# Calculated density, density of states near the Fermi level, mean nearest-neighbour distance and formation energy of crystals of four elements

Calculated with r2SCAN in the unnamed code, the density, density of states near the Fermi level, mean nearest-neighbour distance and formation energy of 6 crystals of four elements are collected in the table below.

```
crystal    structure  density (g/cm³)  DOS within 0.2 eV of the Fermi level (states/eV per atom)  mean nearest-neighbour distance (Å)  formation energy (eV/atom)
AlNiBN        P4/nmm            4.959                                                       0.16                                 1.67                     -0.3761
ZrHfTi2N4       Pmm2            8.184                                                       0.28                                 2.18                     -1.8024
HfMoSi2C4       P3m1            6.371                                                       0.28                                 1.94                     -0.0177
ZnHgTeS       P4/mmm            7.747                                                       0.30                                 2.76                     -0.1122
HfTaMoC3        Imm2           12.094                                                       0.37                                 2.22                     -0.6108
MgTi4InC2      P-6m2            4.828                                                       0.53                                 2.35                     -0.6972
```

- At 2.76 Å, the mean nearest-neighbour distance of ZnHgTeS is the largest in the set. That of AlNiBN, 1.67 Å, is the smallest.
- In general, a larger mean nearest-neighbour distance goes with a higher density of states near the Fermi level in this table.
- An exception is ZnHgTeS against HfTaMoC3: ZnHgTeS has the larger mean nearest-neighbour distance of the two (2.76 Å against 2.22 Å), yet its density of states near the Fermi level of 0.30 states/eV per atom is lower than that of HfTaMoC3 (0.37 states/eV per atom).